# Sheets that contain tin: band gap and layer spacing

Listed below are 19 sheets that contain tin together with their band gap and layer spacing. These values were obtained from calculations with PBE+D3(BJ) performed in GPAW.

| crystal | form | band gap (eV) | layer spacing (Å) |
|---|---|---|---|
| TiSnS4 | 3 layers | 0.000 | 5.6734 |
| Sn3SeS5 | 3 layers | 1.229 | 5.8834 |
| SiSnTe2S2 | 3 layers | 0.000 | 6.2903 |
| Hf2Sn2Se3S5 | 2 layers | 0.000 | 5.9345 |
| HgSnSe3 | 3 layers | 0.000 | 9.2604 |
| SnPbBr6 | 2 layers | 1.663 | 6.0486 |
| GeSnSb4Te8 | 2 layers | 0.000 | 13.7236 |
| MoSnS4 | 2 layers | 0.000 | 5.7146 |
| HfSnTe3S | 2 layers | 0.000 | 6.4825 |
| SnSeS | turned 180°, S over S | 0.685 | 5.9884 |
| TiSnSe3S | 2 layers | 0.000 | 5.9897 |
| HfSn2S6 | 2 layers | 0.969 | 5.8495 |
| BaSnF4 | 2 layers | 3.430 | 11.0427 |
| SnTe2 | turned 180°, Te over Te | 0.000 | 7.4174 |
| MoSnSe2S2 | 2 layers | 0.000 | 5.8210 |
| TaSnS4 | 2 layers | 0.000 | 5.6702 |
| ZrHfSnSe6 | 2 layers | 0.316 | 6.1323 |
| ZnSnSe2 | 3 layers | 0.000 | 7.8300 |
| MoSnSe3S | 2 layers | 0.000 | 6.0116 |

The largest layer spacing in the table was found for GeSnSb4Te8 (13.7236 Å), the smallest for TaSnS4 (5.6702 Å). Within this set of crystals, the band gap and the layer spacing showed no clear connection. A mean layer spacing of 5.9424 Å was found for the 12 crystals that contain sulfur, and one of 8.7793 Å for the rest.